### The effective hole mass and band gap of crystals of four elements

The following table gathers 16 crystals of four elements. For each of them, the effective hole mass and band gap were obtained by calculation with BLYP in VASP. The structures used here are not relaxed with the present method but had been relaxed earlier with PBEsol.

```
crystal     structure  hole mass (mₑ)  band gap (eV)
ScZn2Al3O8       R-3m            1.37          3.847
Zn2Al3InO8       R-3m            1.81          3.018
YZnGaO4           R3m            1.71          2.502
Sr2TiGeO6       P-3m1            1.79          2.439
NaLiGa2Se4     C222_1            0.62          1.940
SiGe2SnO8          Pm            1.40          1.856
HfTi2SiO8          Pm            1.94          1.772
SiGeSn2O8        P2/m            1.44          1.619
NaLiIn2Se4     C222_1            0.60          1.512
AlInCdO4          R3m            2.68          1.220
La2CuAgSe4       Pma2            0.81          1.118
LiGaSeS        Pmn2_1            0.83          0.745
YSc5InN7           Cm            0.50          0.534
ScBAsP            R3m            0.56          0.457
MnZn3Te3Se       Amm2            0.22          0.427
Si3Ge3SnC          Cm            0.19          0.333
```

The largest effective hole mass in the table belongs to AlInCdO4 (2.68 mₑ), the smallest to Si3Ge3SnC (0.19 mₑ). On the whole, the effective hole mass is larger where the band gap is larger. This is a tendency, not a strict law.

Exceptions exist, and ScZn2Al3O8 and AlInCdO4 provide one. Although ScZn2Al3O8 has the larger band gap of the two, 3.847 eV against 1.220 eV, its effective hole mass of 1.37 mₑ is smaller than that of AlInCdO4, 2.68 mₑ. The 8 crystals that contain oxygen have a mean effective hole mass of 1.77 mₑ, the others one of 0.54 mₑ.